**Point defects in crystals that contain zirconium: density of states near the Fermi level and change in volume per atom**

For 11 point defects in crystals that contain zirconium, I calculated the density of states near the Fermi level and change in volume per atom with PBE in Quantum ESPRESSO 7.5. The results are in the table below.

| crystal | crystal structure | defect | DOS within 0.4 eV of the Fermi level (states/eV per atom) | change in volume (%) |
|---|---|---|---|---|
| ZrC | rock salt | 25% Ta | 0.219 | -4.229 |
| ZrTe | NiAs type | Cl-doped, cell of 36 atoms | 0.508 | -1.082 |
| Zr6CuBi2 | P-62m | 16.7% Hf | 0.791 | -0.304 |
| ZrWC | P3m1 | Hf-doped, cell of 27 atoms | 0.539 | -0.241 |
| ZrSnTe | P4/nmm | Hf-doped, cell of 24 atoms | 0.278 | -0.161 |
| ZrTaSi2 | R-3m | Hf-doped, cell of 28 atoms | 0.510 | -0.138 |
| ZrTiN | Cmmm | 25% O | 0.558 | -0.128 |
| Zr2Au | I4/mmm | Cd-doped, cell of 27 atoms | 0.733 | 0.582 |
| Zr3TiN4 | Pm-3m | Hf-doped, cell of 32 atoms | 0.362 | 1.002 |
| ZrN | I4/mmm | 25% C, −0.75% biaxial strain in the (001) plane | 0.281 | 1.069 |
| Zr4C3N | R-3m | 16.7% B | 0.207 | 1.323 |

As far as this table shows, the density of states near the Fermi level gives no clear indication of the change in volume per atom. The density of states near the Fermi level ranges from 0.207 states/eV per atom for Zr4C3N with 16.7% B to 0.791 states/eV per atom for Zr6CuBi2 with 16.7% Hf.